# Crystals that contain lead compared by effective electron mass, effective hole mass and band gap

We take 6 crystals that contain lead and compare their effective electron mass, effective hole mass and band gap, calculated with PBEsol using VASP.

```
crystal      structure  electron mass (mₑ)  hole mass (mₑ)  band gap (eV)
Si9Ge2PbC12       P3m1                0.46            0.81            1.5
CsPbBrCl2       P4/mmm                0.20            0.16            1.5
ZrSn2Pb3O9        P4mm                0.37            0.98            1.9
MgSnPb3S5         I4mm                0.23            0.20            0.4
PbS           P6_3/mmc                0.26            0.26            1.3
La2PbS4          I-42d                0.47            0.88            2.1
```

Looking at band gap, the range runs from 0.4 eV for MgSnPb3S5 up to 2.1 eV for La2PbS4. Sort by effective hole mass and the band gap mostly climbs along, though a few crystals step out of line. PbS breaks this: its effective hole mass is larger than that of CsPbBrCl2, 0.26 mₑ against 0.16 mₑ, yet its band gap is smaller, 1.3 eV against 1.5 eV. Keep in mind that these calculations say nothing about whether each crystal can be made. Some are known only on paper.